### Computed formation energy and mean nearest-neighbour distance for crystals that contain zinc

Below are 8 crystals that contain zinc with their formation energy and mean nearest-neighbour distance. The values come from calculations with PBE, run in GPAW.

| crystal | structure | formation energy (eV/atom) | mean nearest-neighbour distance (Å) |
|---|---|---|---|
| Zn2P2O7 | C2/m | -1.89 | 1.6399 |
| MgZn2O3 | P3m1 | -1.82 | 1.9939 |
| MgZnSeS | Pmm2 | -1.04 | 2.4341 |
| ZnCd5O6 | C2/m | -1.02 | 2.2908 |
| Y3ZnTlAs2P2 | Cmm2 | -0.80 | 2.6635 |
| Zn4Se3S | P-43m | -0.73 | 2.4168 |
| MgZn5Hg2Te8 | P3m1 | -0.43 | 2.7121 |
| ZnSnAs2 | P-4m2 | -0.19 | 2.5314 |

Where the mean nearest-neighbour distance is larger, the formation energy is mostly higher as well. An exception is MgZnSeS. It has a larger mean nearest-neighbour distance than ZnCd5O6 (2.4341 Å and 2.2908 Å), yet a lower formation energy (-1.04 eV/atom and -1.02 eV/atom).